We calculated the Poisson's ratio and volume per atom of 15 crystals that contain oxygen. The calculations used WC and were run in SIESTA.

| crystal | Poisson's ratio | volume per atom (Å³) |
|---|---|---|
| NiO (P4_2/mmc) | 0.40 | 9.6 |
| TiCuO2 (R-3m) | 0.37 | 11.0 |
| ScGaO3 (R-3c) | 0.30 | 11.5 |
| AlFeBi2O6 (R3) | 0.29 | 11.7 |
| SnO2 (P4_2/mnm) | 0.31 | 12.4 |
| SnO2 (rutile) | 0.31 | 12.6 |
| KNbO3 (R3m) | 0.32 | 12.9 |
| MgZn2CdO4 (I-42m) | 0.39 | 12.9 |
| BaSrTiSnO6 (F-43m) | 0.24 | 13.1 |
| BaTaO3 (cubic perovskite) | 0.28 | 13.6 |
| BaNbO3 (cubic perovskite) | 0.27 | 13.6 |
| ZnCdO2 (Cm) | 0.44 | 13.7 |
| Ti2N2O (I4/mmm) | 0.39 | 14.1 |
| Li2PbO2 (C2/c) | 0.37 | 14.6 |
| ZnCd3O4 (P-43m) | 0.43 | 15.0 |

Of all crystals in the table, ZnCdO2 has the highest Poisson's ratio and BaSrTiSnO6 the lowest. No clear link between the volume per atom and the Poisson's ratio appears in these results. The 3 crystals that contain cadmium have a mean Poisson's ratio of 0.42. The others have a mean of 0.32. The volume per atom of BaTaO3 is 13.6 Å³, close to the 13.7 Å³ of ZnCdO2. The Poisson's ratio, however, is 0.28 for BaTaO3 and 0.44 for ZnCdO2.